**Volume per atom and maximum zone-centre phonon frequency without LO shift for crystals that contain silicon**

The values in the table are not measured but calculated: volume per atom and maximum zone-centre phonon frequency without LO shift for 17 crystals that contain silicon, obtained with SCAN in VASP.

```
crystal                volume per atom (Å³)  max. phonon at Γ, no LO shift (cm⁻¹)
TiSiO4 (Cmmm)                           9.1                                877.72
SiC (wurtzite)                         10.3                                862.97
SiC (zinc blende)                      10.3                                789.24
CoSi (CsCl type)                       10.4                                262.38
NiSi (CsCl type)                       10.8                                173.97
SiC (P-6m2)                            10.9                                863.05
CoSi2 (fluorite)                       12.4                                349.49
IrSi (CsCl type)                       12.8                                217.74
ZrBeSi (P6_3/mmc)                      14.5                                673.78
RuSi2 (fluorite)                       14.8                                280.90
HfNiSi (half-Heusler)                  15.6                                309.28
Si7Ge (P-43m)                          20.3                                508.85
Mg2Si (antifluorite)                   21.0                                290.79
SiGe (P-6m2)                           21.1                                481.54
BaAlSiH (P3m1)                         21.3                               1293.85
SiSn (Pmma)                            26.7                                417.28
SiSn (P-6m2)                           26.9                                454.47
```

In this table, the maximum zone-centre phonon frequency without LO shift and the volume per atom show no clear relation. Averaged over the 3 crystals that contain carbon, the maximum zone-centre phonon frequency without LO shift is 838.42 cm⁻¹, against 470.86 cm⁻¹ for the remaining crystals. The maximum zone-centre phonon frequency without LO shift ranges from 173.97 cm⁻¹ for NiSi up to 1293.85 cm⁻¹ for BaAlSiH.